**Calculated mean nearest-neighbour distance and density of crystals that contain arsenic**

Given below are mean nearest-neighbour distance and density of 11 crystals that contain arsenic, as calculated with AM05 using SIESTA 5.4.2. The mean atomic mass column is fixed by composition and is not a result of the calculations.

| crystal | structure | mean nearest-neighbour distance (Å) | density (g/cm³) | mean atomic mass (u) |
|---|---|---|---|---|
| In4Sb3As | P-43m | 2.754 | 5.53 | 112.4 |
| In2SbAs | R3m | 2.707 | 5.51 | 106.6 |
| KHgAs | P6_3mc | 2.867 | 5.29 | 104.9 |
| ZnCdAsI | R3m | 2.557 | 4.98 | 94.9 |
| Ga2SbAs | R3m | 2.536 | 5.32 | 84.0 |
| TaNb3As2P2 | Pmm2 | 2.540 | 8.52 | 83.9 |
| In2AsP | Cm | 2.589 | 5.08 | 83.9 |
| AlInAs2 | P-4m2 | 2.523 | 4.71 | 72.9 |
| Ga4SbAsP2 | Cm | 2.427 | 4.81 | 67.2 |
| AlGa2AsP2 | P3m1 | 2.387 | 3.92 | 50.5 |
| Mg6AsP2Br3 | R32 | 2.669 | 2.83 | 43.5 |

A higher density mostly goes with a higher mean atomic mass here. The trend is not followed by TaNb3As2P2 and KHgAs. The density of TaNb3As2P2 is higher (8.52 g/cm³, against 5.29 g/cm³ for KHgAs), while the mean atomic mass of TaNb3As2P2, at 83.9 u, is lower than the 104.9 u of KHgAs. KHgAs is less dense than TaNb3As2P2, although its atoms are heavier. This is explained by the room they take up: the volume per atom is 32.9 Å³ for KHgAs against 16.4 Å³ for TaNb3As2P2. Density is mean atomic mass divided by volume per atom. The highest density is found for TaNb3As2P2 (8.52 g/cm³), the lowest for Mg6AsP2Br3 (2.83 g/cm³). Calculations of this kind do not show whether all of these crystals can be made. Some exist only on paper.